The change in volume per atom and distance to the site's neighbours of 10 point defects in crystals that contain arsenic are collected here. Each value is the result of a calculation with PBEsol in VASP.

```
crystal       crystal structure                      defect  change in volume (%)  mean distance to neighbours (Å)
Al3GaSb3As                  R3m  Pb-doped, cell of 32 atoms                  2.38                            2.891
Ca6As2Br3Cl3              P-4m2  Te-doped, cell of 28 atoms                  1.40                            3.008
Al4Sb3As                  P-43m  Te-doped, cell of 32 atoms                  0.32                            2.737
In5As2P3                    R3m  Ge-doped, cell of 30 atoms                  0.01                            2.580
GaAl3As4                    R3m                    16.7% Si                 −0.28                            2.410
MgSnAs2                   I-42d  Al-doped, cell of 32 atoms                 −0.31                            2.492
As3P                       R-3m  Si-doped, cell of 32 atoms                 −1.03                            2.463
Mg3SbAs                    Pmm2                      25% Ge                 −2.80                            2.698
Ga4SbAs2P                  P3m1   C-doped, cell of 32 atoms                 −3.47                            2.072
B3Sb2As                    P3m1                       25% C                −10.02                            2.027
```

The change in volume per atom ranges from −10.02 % for B3Sb2As with 25% C to 2.38 % for Pb-doped Al3GaSb3As. Crystals with a larger distance to the site's neighbours tend to have a larger change in volume per atom as well. Mg3SbAs with 25% Ge and GaAl3As4 with 16.7% Si go against this. Although Mg3SbAs with 25% Ge has the larger distance to the site's neighbours of the two (2.698 Å and 2.410 Å), its change in volume per atom of −2.80 % is smaller than the −0.28 % of GaAl3As4 with 16.7% Si. Of the crystals listed, 3 contain aluminium. Their mean change in volume per atom is 0.81 %, while the remaining crystals average −2.32 %.